The table below lists the work function, density of states near the Fermi level and surface energy of 14 films with (001) faces, all calculated with r2SCAN in the unnamed plane-wave code.

| crystal | crystal structure | film | work function (eV) | DOS within 0.2 eV of the Fermi level (states/eV per atom) | surface energy (J/m²) |
|---|---|---|---|---|---|
| Al2Co(001) | I4/mmm | 12.4 Å | 2.938 | 0.72 | 1.817 |
| HfCo4Ge6(001) | I-42m | 12.8 Å | 5.075 | 0.41 | 1.292 |
| RhGe(001) | P2_13 | 7.3 Å | 4.603 | 0.59 | 1.252 |
| HfNbO4(001) | I4_1/a | 10.4 Å | 3.682 | 0.54 | 1.269 |
| NiSi(001) | Pmmn | 14.0 Å | 4.600 | 0.36 | 2.012 |
| Pd(001) | fcc | 9.8 Å | 5.081 | 1.94 | 1.761 |
| Ti2N(001) | rutile | 7.6 Å | 3.135 | 0.85 | 2.917 |
| AuSn4(001) | Ccce | 13.0 Å | 4.263 | 0.41 | 0.465 |
| Cu(001) | fcc | 8.9 Å | 4.459 | 0.31 | 1.753 |
| TiN(001) | rock salt | 18.9 Å | 2.771 | 0.40 | 1.500 |
| AlCo(001) | P2_13 | 11.5 Å | 4.545 | 0.92 | 2.416 |
| Ba2IrO4(001) | I4/mmm | 13.1 Å | 2.052 | 0.50 | 0.478 |
| Sn4S5(001) | I4/m | 11.1 Å | 4.715 | 0.44 | 0.206 |
| Te(001) | Pm-3m | 6.4 Å | 4.746 | 0.74 | 0.264 |

Pd(001) gave the largest work function of all the crystals listed (5.081 eV), and Ba2IrO4(001) gave the smallest work function (2.052 eV). The values did not reveal any clear link between the work function and the density of states near the Fermi level. HfCo4Ge6(001) and Pd(001) had nearly the same work function (5.075 eV and 5.081 eV) but a clearly different density of states near the Fermi level: 0.41 states/eV per atom against 1.94 states/eV per atom.